Here we report calculated basal-plane phonon-limited resistivity at 300 K, formation energy and volume per atom for 8 crystals that contain palladium. All values come from r2SCAN calculations run in the unnamed code.

| crystal | structure | basal-plane phonon-limited resistivity at 300 K (μΩ cm) | formation energy (eV/atom) | volume per atom (Å³) |
|---|---|---|---|---|
| Li2PdH2 | I4/mmm | 7.7 | -0.466 | 9.796 |
| CoPdO2 | R-3m | 3.3 | -1.077 | 10.232 |
| Cu3Pd | P6_3/mmc | 3.0 | -0.095 | 12.378 |
| Ti2Pd | I4/mmm | 13.8 | -0.467 | 15.925 |
| AgPd | WC type | 4.0 | -0.070 | 15.984 |
| Hf2Al3Pd | R-3m | 32.8 | -0.682 | 16.899 |
| Zr3Al3Cu2Pd | P-62m | 70.4 | -0.620 | 16.899 |
| Nb2Pd | P4/nmm | 19.0 | -0.238 | 17.006 |

Looking at the basal-plane phonon-limited resistivity at 300 K, the largest value belongs to Zr3Al3Cu2Pd (70.4 μΩ cm) and the smallest to Cu3Pd (3.0 μΩ cm). As a rule, though not a strict one, the basal-plane phonon-limited resistivity at 300 K increases along with the volume per atom.

The trend does not hold for Cu3Pd and Li2PdH2. Although the volume per atom of Cu3Pd is larger (12.378 Å³ versus 9.796 Å³), its basal-plane phonon-limited resistivity at 300 K (3.0 μΩ cm) is lower than that of Li2PdH2 (7.7 μΩ cm). Zr3Al3Cu2Pd (16.899 Å³) and Nb2Pd (17.006 Å³) match closely in volume per atom. Their basal-plane phonon-limited resistivity at 300 K, however, is 70.4 μΩ cm and 19.0 μΩ cm, respectively.